For 10 crystals that contain silicon, the Poisson's ratio and longitudinal speed of sound are given in the following table. The values were obtained from calculations with MACE-MPA-0 in MACE. The mean atomic mass is not calculated in the same way as the other columns. It is obtained from the formula alone.

| crystal | structure | Poisson's ratio | mean atomic mass (u) | longitudinal speed of sound (km/s) |
|---|---|---|---|---|
| Ti2CoPdSi4 | Pm | 0.337 | 46.68 | 6.0 |
| Ni6SiGeSn | P-6 | 0.386 | 63.51 | 4.8 |
| TaCr3Si4 | R3 | 0.297 | 56.16 | 6.6 |
| Si6SnPb | R3m | 0.328 | 61.80 | 4.7 |
| SiC | Imm2 | 0.287 | 20.05 | 9.9 |
| PdPtSiGe | Pmc2_1 | 0.344 | 100.55 | 4.5 |
| NiPtSiGe | Pmc2_1 | 0.316 | 88.62 | 4.8 |
| TaNiSi | half-Heusler | 0.343 | 89.24 | 5.9 |
| ZrTiSi2 | Pmmm | 0.343 | 48.82 | 5.9 |
| SiAs2O7 | P2_1/c | 0.255 | 28.99 | 6.9 |

It can be seen that longitudinal speed of sound and Poisson's ratio mostly run in opposite directions: the crystals with a higher longitudinal speed of sound usually have a lower Poisson's ratio. Not all crystals follow the trend, as TaNiSi and Si6SnPb show. The longitudinal speed of sound is higher for TaNiSi (5.9 km/s versus 4.7 km/s), but the Poisson's ratio of TaNiSi, 0.343, is higher than that of Si6SnPb, 0.328. The table can be split into the 3 crystals that contain germanium and the rest. The mean Poisson's ratio is 0.349 for the first group and 0.313 for the second. The lowest Poisson's ratio in this set, 0.255, belongs to SiAs2O7, and the highest Poisson's ratio, 0.386, belongs to Ni6SiGeSn.